Listed here are 7 crystals of space group C222 that contain oxygen together with their longitudinal speed of sound and lattice parameter c. The calculations used rigid-ion Morse as implemented in LAMMPS 22 Jul 2025.

| crystal | longitudinal speed of sound (km/s) | c (Å) |
|---|---|---|
| ZrTi3O8 | 8.05 | 5.43 |
| Zr3TiO8 | 7.92 | 5.69 |
| Ti3SnO8 | 7.85 | 5.39 |
| Zr2TiSnO8 | 7.58 | 5.67 |
| ZrGe2SnO8 | 7.53 | 5.46 |
| Ti2GeO6 | 6.81 | 6.18 |
| Zr2GeO6 | 5.97 | 6.75 |

At the top of the range in longitudinal speed of sound stands ZrTi3O8 with 8.05 km/s. At the bottom stands Zr2GeO6 with 5.97 km/s. Crystals with a higher longitudinal speed of sound mostly have a smaller lattice parameter c. Compare Zr3TiO8 with ZrGe2SnO8. Zr3TiO8 has the higher longitudinal speed of sound, 7.92 km/s against 7.53 km/s, and still its lattice parameter c of 5.69 Å is larger than the 5.46 Å of ZrGe2SnO8. Averaged over the 3 crystals that contain germanium, the longitudinal speed of sound is 6.77 km/s. The remaining crystals average 7.85 km/s.